## Crystals that contain manganese: mean nearest-neighbour distance and maximum atomic spin moment

The table gives calculated values for 17 crystals that contain manganese. It shows the mean nearest-neighbour distance and maximum atomic spin moment. We used r2SCAN+rVV10 in the unnamed code for all of them.

```json
[
  {"crystal": "MnAl2FeF10 (C2/m)", "mean nearest-neighbour distance (Å)": 1.8166, "max. spin moment of an atom (μB)": 4.1},
  {"crystal": "LiMn2O3 (C2/c)", "mean nearest-neighbour distance (Å)": 2.0410, "max. spin moment of an atom (μB)": 3.9},
  {"crystal": "MnPS3 (C2/m)", "mean nearest-neighbour distance (Å)": 2.1469, "max. spin moment of an atom (μB)": 4.4},
  {"crystal": "MnCl3 (P3_212)", "mean nearest-neighbour distance (Å)": 2.2879, "max. spin moment of an atom (μB)": 3.6},
  {"crystal": "MnCu2SnS4 (I-42m)", "mean nearest-neighbour distance (Å)": 2.3234, "max. spin moment of an atom (μB)": 4.1},
  {"crystal": "KNaMnCl6 (P312)", "mean nearest-neighbour distance (Å)": 2.4185, "max. spin moment of an atom (μB)": 3.0},
  {"crystal": "KMnAgCl6 (P312)", "mean nearest-neighbour distance (Å)": 2.4200, "max. spin moment of an atom (μB)": 3.1},
  {"crystal": "MnFe2Co4Ni5 (Pmmm)", "mean nearest-neighbour distance (Å)": 2.4510, "max. spin moment of an atom (μB)": 3.4},
  {"crystal": "KMnCuCl6 (P312)", "mean nearest-neighbour distance (Å)": 2.4659, "max. spin moment of an atom (μB)": 3.9},
  {"crystal": "Mn2Fe2Ni5Pt (P4mm)", "mean nearest-neighbour distance (Å)": 2.4901, "max. spin moment of an atom (μB)": 3.7},
  {"crystal": "Mn2CdReGe2 (Cccm)", "mean nearest-neighbour distance (Å)": 2.5756, "max. spin moment of an atom (μB)": 3.6},
  {"crystal": "MnCo5Pd2 (I4/mmm)", "mean nearest-neighbour distance (Å)": 2.5872, "max. spin moment of an atom (μB)": 3.8},
  {"crystal": "Na2Li4MnCl8 (I4/mmm)", "mean nearest-neighbour distance (Å)": 2.5882, "max. spin moment of an atom (μB)": 4.4},
  {"crystal": "MnGeTe3 (R-3)", "mean nearest-neighbour distance (Å)": 2.5994, "max. spin moment of an atom (μB)": 4.2},
  {"crystal": "MnCo5Pt2 (I4/mmm)", "mean nearest-neighbour distance (Å)": 2.6016, "max. spin moment of an atom (μB)": 3.7},
  {"crystal": "TiMnRh2 (Heusler)", "mean nearest-neighbour distance (Å)": 2.6420, "max. spin moment of an atom (μB)": 4.0},
  {"crystal": "LuMnRh2 (Heusler)", "mean nearest-neighbour distance (Å)": 2.7516, "max. spin moment of an atom (μB)": 4.0}
]
```

The largest mean nearest-neighbour distance belongs to LuMnRh2, with 2.7516 Å. The smallest mean nearest-neighbour distance belongs to MnAl2FeF10, with 1.8166 Å. We see no clear link between the maximum atomic spin moment and the mean nearest-neighbour distance here.